**Density of states near the Fermi level and change in volume per atom of germanium-doped crystals**

The table lists the density of states near the Fermi level and change in volume per atom of 14 germanium-doped crystals. All values were calculated with PBEsol in VASP.

| crystal | crystal structure | defect | DOS within 0.4 eV of the Fermi level (states/eV per atom) | change in volume (%) |
|---|---|---|---|---|
| CaCuP | P6_3/mmc | Ge-doped, cell of 24 atoms | 0.2 | 1.56 |
| SiP2 | Pa-3 | Ge-doped, cell of 24 atoms | 0.2 | 1.41 |
| Ga2InBi2Sb | P3m1 | Ge-doped, cell of 24 atoms | 0.2 | 0.93 |
| CaPd2Si2 | I4/mmm | Ge-doped, cell of 25 atoms | 0.5 | 0.76 |
| HfPtSi2 | Pmn2_1 | Ge-doped, cell of 32 atoms | 0.3 | 0.58 |
| NbSiAs | P4/nmm | Ge-doped, cell of 24 atoms | 0.2 | 0.57 |
| CoNiSi4 | P4/nmm | Ge-doped, cell of 48 atoms | 0.2 | 0.48 |
| Al3Cu2 | I4/mmm | Ge-doped, cell of 25 atoms | 0.3 | 0.46 |
| Al3Pt5 | Pbam | Ge-doped, cell of 32 atoms | 0.3 | 0.46 |
| AlIn2P3 | P-3m1 | Ge-doped, cell of 24 atoms | 0.4 | 0.32 |
| Al3Cu | C2/m | Ge-doped, cell of 36 atoms | 0.4 | 0.22 |
| Al2Ru | P4/mmm | Ge-doped, cell of 24 atoms | 0.4 | -0.02 |
| SrMgCuSb2 | P3m1 | Ge-doped, cell of 30 atoms | 0.5 | -1.17 |
| Sc6FeSb2 | P-62m | Ge-doped, cell of 27 atoms | 1.0 | -1.35 |

As a rule, the density of states near the Fermi level is lower where the change in volume per atom is larger. The rule is not strict. An exception: Ge-doped CaPd2Si2 has a larger change in volume per atom than Ge-doped Al3Cu2 (0.76 % against 0.46 %). Its density of states near the Fermi level is higher all the same (0.5 states/eV per atom against 0.3 states/eV per atom). The largest change in volume per atom belongs to Ge-doped CaCuP, at 1.56 %. The smallest change in volume per atom belongs to Ge-doped Sc6FeSb2, at -1.35 %.